# Table of band gaps for crystals that contain germanium

Calculations with LDA in FLEUR gave the band gaps of the 9 crystals that contain germanium listed here. Structural relaxation had been carried out earlier with a different method, HSE06. Mean atomic masses were taken from the composition given by each formula and were not part of the calculated results.

| crystal | mean atomic mass (u) | band gap (eV) |
|---|---|---|
| MgGeAs2 (I-42d) | 62 | 0.56 |
| ZnGeSb2 (I-42d) | 95 | 0.00 |
| Cd2SiGeAs2P2 (P1) | 67 | 0.54 |
| Ca2GeO4 (I4/mmm) | 31 | 3.23 |
| TiZn2GeO6 (R3) | 35 | 2.62 |
| Nb2Co2SiGe (P-4m2) | 67 | 0.89 |
| Mg2Ge2SbAs2P (C2) | 62 | 0.58 |
| ZnGeAs2 (I-42d) | 72 | 0.00 |
| GeO2 (rutile) | 35 | 1.78 |

Crystals with a larger band gap tended to have a lower mean atomic mass. Not every crystal followed this tendency. Nb2Co2SiGe, with a band gap of 0.89 eV, had a larger band gap than MgGeAs2 (0.56 eV), yet its mean atomic mass of 67 u was higher than the 62 u of MgGeAs2. A mean band gap of 2.54 eV was found for the 3 crystals that contain oxygen, compared with 0.43 eV for the remainder.